Volume per atom, density and minimum direct gap of crystals of three elements

For 6 crystals of three elements I calculated volume per atom, density and minimum direct gap with vdW-DF-cx. The runs were done in SIESTA 5.4.2, and the results are in the table. The average atomic mass column is taken from the chemical formula, not computed.

| crystal | structure | volume per atom (Å³) | density (g/cm³) | mean atomic mass (u) | minimum direct gap (eV) |
|---|---|---|---|---|---|
| MgZnO2 | R3m | 12.18 | 4.15 | 30 | 1.8 |
| Sc2Ge2S5 | P-3m1 | 20.59 | 3.54 | 44 | 1.0 |
| Ag2CO3 | C2/m | 12.45 | 6.13 | 46 | 0.3 |
| PbZrO3 | Amm2 | 14.57 | 7.90 | 69 | 2.7 |
| Rb5NaSe3 | P-62m | 38.55 | 3.29 | 76 | 1.1 |
| HgPbS2 | R3m | 30.45 | 6.43 | 118 | 1.2 |

Crystals with a larger volume per atom tend to have a higher mean atomic mass as well, though not without exceptions. Compare Sc2Ge2S5 with Ag2CO3: volume per atom 20.59 Å³ against 12.45 Å³, so Sc2Ge2S5 has the larger volume per atom. Its mean atomic mass, 44 u, is still lower than the 46 u of Ag2CO3. 3 of the crystals contain oxygen. Their mean volume per atom is 13.07 Å³, compared with 29.86 Å³ for the rest. Of all entries, Rb5NaSe3 has the largest volume per atom, at 38.55 Å³. MgZnO2 has the smallest, at 12.18 Å³.